Sheets that contain fluorine: calculated mean nearest-neighbour distance, ionisation energy, in-plane Young's modulus and effective electron mass

The table lists the mean nearest-neighbour distance, ionisation energy, in-plane Young's modulus and effective electron mass of 7 sheets that contain fluorine, as calculated at the r2SCAN level with VASP.

```
crystal  mean nearest-neighbour distance (Å)  ionisation energy (eV)  in-plane Young's modulus (N/m)  electron mass (mₑ)
InF                                   2.3036                    5.08                           17.67               0.459
TlF                                   2.4266                    6.11                           20.69               0.366
CsF                                   2.9034                    5.43                           24.13               0.860
RbF                                   2.7635                    5.90                           30.54               0.846
PbIF                                  2.8290                    6.87                           46.72               0.312
PbBrF                                 2.7490                    7.45                           49.88               0.435
PbClF                                 2.6963                    7.59                           53.53               0.554
```

Among the crystals listed, the ionisation energy is highest for PbClF, at 7.59 eV, and lowest for InF, at 5.08 eV. The ionisation energy and the in-plane Young's modulus are found to rise together in most cases. Not every pair fits. For TlF the ionisation energy is 6.11 eV and the in-plane Young's modulus is 20.69 N/m. For CsF they are 5.43 eV and 24.13 N/m. The in-plane Young's modulus of TlF is lower, although its ionisation energy is higher. The mean ionisation energy is 7.30 eV for the 3 crystals that contain lead and 5.63 eV for those that do not.